## Computed mean nearest-neighbour distance and maximum zone-centre phonon frequency without LO shift of crystals of space group P4/mmm

Calculated values of mean nearest-neighbour distance and maximum zone-centre phonon frequency without LO shift follow for 10 crystals of space group P4/mmm. Method: SevenNet-0. Program: SevenNet 0.13.0.

\begin{tabular}{lrr}
\hline
crystal & mean nearest-neighbour distance (Å) & max. phonon at Γ, no LO shift (cm⁻¹) \\
\hline
Ca2HfRuO6 & 2.15 & 759.0 \\
ZrTi2PbO6 & 2.09 & 743.8 \\
Ca2VFeO6 & 2.04 & 703.5 \\
Sr2SnPbO6 & 2.25 & 684.2 \\
BaNaNb2O6 & 2.21 & 638.6 \\
BaGe2PbO6 & 2.12 & 591.3 \\
SrSnSO2 & 2.34 & 550.8 \\
NbVZn6 & 2.72 & 231.8 \\
NaInS & 2.71 & 170.8 \\
CdPbS2 & 2.89 & 168.1 \\
\hline
\end{tabular}

Crystals with a higher maximum zone-centre phonon frequency without LO shift mostly have a smaller mean nearest-neighbour distance. Compare Ca2HfRuO6 and Ca2VFeO6. Maximum zone-centre phonon frequency without LO shift: 759.0 cm⁻¹ and 703.5 cm⁻¹. Mean nearest-neighbour distance: 2.15 Å and 2.04 Å. So Ca2HfRuO6 has the higher maximum zone-centre phonon frequency without LO shift but the larger mean nearest-neighbour distance.